The following values of the outward shift of the neighbours, defect formation energy and maximum shift of a host atom refer to 8 platinum vacancies and were obtained from PBE calculations performed with VASP 6.6.1.

```
crystal    crystal structure                                                               defect  mean outward shift of neighbours (Å)  defect formation energy (eV)  max. shift of a host atom (Å)
CaPt2            cubic Laves                                         Pt vacancy, cell of 23 atoms                                  0.00                          0.79                          0.040
PtIrSi2               P2_1/m                                         Pt vacancy, cell of 31 atoms                                 −0.04                          2.56                          0.114
SrPtAs              P6_3/mmc                                         Pt vacancy, cell of 23 atoms                                  0.05                          1.16                          0.054
Pd3Pt             Cu3Au type                                         Pt vacancy, cell of 31 atoms                                 −0.04                          1.31                          0.038
Al10CuPt4             I4/mmm                           Pt vacancy (site 1 of 2), cell of 29 atoms                                 −0.05                          3.69                          0.077
CaZrPt6               P4/mmm                 Pt vacancy (next to 8 Pt and 4 Zr), cell of 31 atoms                                 −0.05                          1.85                          0.054
PdPtSi2               Pmc2_1  Pt vacancy, −2% biaxial strain in the (001) plane, cell of 31 atoms                                 −0.11                          1.56                          0.256
MnPtSb          half-Heusler                                         Pt vacancy, cell of 23 atoms                                 −0.11                          1.88                          0.117
```

At the upper end of the maximum shift of a host atom values stands the Pt vacancy in PdPtSi2, with 0.256 Å. At the lower end stands the Pt vacancy in Pd3Pt, with 0.038 Å. Taken as a whole, the data suggest that a larger maximum shift of a host atom is usually accompanied by a smaller outward shift of the neighbours. An exception is the Pt vacancy in SrPtAs compared with the Pt vacancy in Pd3Pt: its maximum shift of a host atom is larger, 0.054 Å against 0.038 Å, yet its outward shift of the neighbours, 0.05 Å, is larger than the −0.04 Å of the Pt vacancy in Pd3Pt. The defect energies are for neutral defects, with atoms exchanged with the pure elements.